Crystals of space group P-62m: formation energy, Poisson's ratio and transverse speed of sound

Using UPET at the PET-OMAD-S level, the formation energy, Poisson's ratio and transverse speed of sound were obtained for 10 crystals of space group P-62m. They are listed below.

```
crystal     formation energy (eV/atom)  Poisson's ratio  transverse speed of sound (km/s)
Mg6Te3Se2S                       -1.03           0.3059                             2.389
Mg6SeS5                          -1.43           0.2645                             3.712
TaNb5N6                          -1.33           0.2558                             4.238
Na5Mg                             0.06           0.3259                             1.853
Mg5Cd                            -0.05           0.2855                             2.551
Mg6Se5S                          -1.29           0.2706                             2.940
TaNb3V2N6                        -1.33           0.2263                             4.766
TaMoSi                           -0.59           0.2784                             3.201
Rh5Mo                            -0.16           0.3057                             3.289
TaV5N6                           -1.29           0.2458                             4.816
```

Na5Mg has the highest formation energy in the table (0.06 eV/atom) and Mg6SeS5 the lowest (-1.43 eV/atom). There is a general tendency for the formation energy to increase with the Poisson's ratio. Mg6Te3Se2S and Mg5Cd go against this: Mg6Te3Se2S has the higher Poisson's ratio (0.3059 against 0.2855), yet its formation energy is lower (-1.03 eV/atom against -0.05 eV/atom). Mg6SeS5 and TaV5N6 are a further exception. Mg6SeS5 has the higher Poisson's ratio (0.2645 against 0.2458), yet its formation energy of -1.43 eV/atom is lower than that of TaV5N6, which is -1.29 eV/atom. Compare Mg6Te3Se2S and Rh5Mo: the Poisson's ratio is 0.3059 and 0.3057, practically the same, but the formation energy is -1.03 eV/atom and -0.16 eV/atom. Splitting the table, the 3 crystals that contain nitrogen average -1.32 eV/atom in formation energy, while the others average -0.64 eV/atom.